## The band gap and mean nearest-neighbour distance of sheets that contain gallium, as calculated

The table lists band gap and mean nearest-neighbour distance for 10 sheets that contain gallium. I calculated every value with PBEsol, running SIESTA.

```
crystal     band gap (eV)  mean nearest-neighbour distance (Å)
GaSnSbTe4            0.00                               2.9745
NaGaTeSe             0.00                               2.7507
GaAuTeSe             0.00                               2.5426
GaSbTe3              0.00                               2.8762
Ga2TeSe2             0.00                               2.6322
Ga2Tl2TeS3           0.38                               2.4758
Ga2Tl2Se3S           1.06                               2.5722
GaInTeSe             1.73                               2.6441
Ga2In2Se3S           1.80                               2.5335
GaS                  2.56                               2.3479
```

On average, the band gap is 0.30 eV for the 7 crystals that contain tellurium and 1.81 eV for the others. Broadly speaking, a crystal with a larger band gap has a smaller mean nearest-neighbour distance, but the pattern is not strict. Compare GaInTeSe with GaAuTeSe. The band gap of GaInTeSe is larger (1.73 eV against 0.00 eV), and still its mean nearest-neighbour distance of 2.6441 Å is larger than that of GaAuTeSe, which is 2.5426 Å.